The table below lists the outward shift of the neighbours and maximum shift of a host atom of 10 carbon vacancies. I calculate all values with PET-MAD-S 1.6 in UPET.

```
crystal     crystal structure                                                                              defect  mean outward shift of neighbours (Å)  max. shift of a host atom (Å)
TiSiC2                   P3m1  C vacancy (next to 4 Ti), +2% biaxial strain in the (0001) plane, cell of 31 atoms                                 -0.03                           0.05
Ti2C                    Fd-3m                                                         C vacancy, cell of 23 atoms                                  0.04                           0.05
TiTaC                    P3m1                                                         C vacancy, cell of 26 atoms                                  0.05                           0.09
SiC                    P6_3mc                                           C vacancy (site 1 of 2), cell of 31 atoms                                  0.05                           0.11
Hf2TaC3                  Immm                                           C vacancy (site 1 of 2), cell of 29 atoms                                  0.08                           0.12
TiC                 rock salt                                                         C vacancy, cell of 31 atoms                                  0.12                           0.12
ZrHfC2                   Pmmn                                 C vacancy (next to 2 Hf and 4 Zr), cell of 31 atoms                                  0.10                           0.12
Hf2Ti4C3N3                 C2                                           C vacancy (site 2 of 3), cell of 35 atoms                                  0.09                           0.12
HfTaC2                 P4/mmm                                 C vacancy (next to 4 Hf and 2 Ta), cell of 31 atoms                                  0.08                           0.14
Si7C                     Amm2                                                         C vacancy, cell of 31 atoms                                  0.15                           0.45
```

On the whole, the outward shift of the neighbours rises with the maximum shift of a host atom: where the maximum shift of a host atom is larger, the outward shift of the neighbours tends to be larger too. The C vacancy in HfTaC2 and the C vacancy in TiC go against this: the C vacancy in HfTaC2 has the larger maximum shift of a host atom (0.14 Å against 0.12 Å), yet its outward shift of the neighbours is smaller, 0.08 Å against 0.12 Å. The C vacancy in Si7C has the largest outward shift of the neighbours in the table, 0.15 Å, and the C vacancy in TiSiC2 the smallest, -0.03 Å.